# Effective electron mass and effective hole mass across crystals of four elements

Using GPAW 26.7.0 at the revPBE+D3(BJ) level, we have calculated the effective electron mass and effective hole mass of 6 crystals of four elements, and the table below sets them side by side. The starting point for these calculations was a set of structures already relaxed with PBEsol. Only the mean atomic mass stands apart from the calculated values, because it is determined by the formula.

```
crystal	structure	electron mass (mₑ)	mean atomic mass (u)	hole mass (mₑ)
AgBiTeCl2	Cmcm	0.290	103	1.2
GaInTeS	Pmn2_1	0.245	86	0.4
MgZn2CdS4	P3m1	0.199	49	0.7
MgZn2CdSe4	P3m1	0.121	73	0.4
Ga5InAs2P4	Cm	0.092	61	0.2
Ga2InAsP2	P3m1	0.073	65	0.1
```

In most cases, a crystal with a larger effective hole mass also has a larger effective electron mass, though this should be read as a tendency rather than a strict rule. The tendency does not hold for MgZn2CdS4 and GaInTeS. With a larger effective hole mass (0.7 mₑ against 0.4 mₑ), MgZn2CdS4 still has a smaller effective electron mass (0.199 mₑ against 0.245 mₑ).